# Table of density and mean nearest-neighbour distance for crystals that contain tantalum

UPET was used with PET-OMat-S to calculate the density and mean nearest-neighbour distance of 10 crystals that contain tantalum. The table gives the results. Mean atomic mass depends only on the formula. It is not a result of the calculations.

| crystal | structure | mean atomic mass (u) | density (g/cm³) | mean nearest-neighbour distance (Å) |
|---|---|---|---|---|
| Ta2WMo3 | P4/mmm | 138.93 | 13.9 | 2.77 |
| Ta2Nb2Sb3As4P | Cm | 103.64 | 8.7 | 2.67 |
| ScTaS2 | P-6m2 | 72.51 | 6.0 | 2.51 |
| TaN | I4_1md | 97.48 | 14.8 | 2.23 |
| Ta4WN5 | P-6m2 | 97.77 | 15.0 | 2.22 |
| Ti2Ta2NbC5 | R3m | 61.06 | 9.3 | 2.20 |
| RbLiTa2O6 | Fm-3m | 55.03 | 7.1 | 2.17 |
| TaNbVN3 | P3m1 | 61.14 | 9.9 | 2.17 |
| NdTaO4 | P2/c | 64.86 | 8.0 | 2.01 |
| TaO2F | P4_2/mmc | 57.99 | 6.3 | 1.97 |

Ta2WMo3 has the largest mean nearest-neighbour distance in the table, at 2.77 Å. TaO2F has the smallest, at 1.97 Å. In most pairs of crystals, the one with the higher mean atomic mass also has the larger mean nearest-neighbour distance. Check Ta4WN5 and ScTaS2 for yourself. Ta4WN5 has the higher mean atomic mass (97.77 u, against 72.51 u for ScTaS2), yet its mean nearest-neighbour distance (2.22 Å) is smaller than that of ScTaS2 (2.51 Å).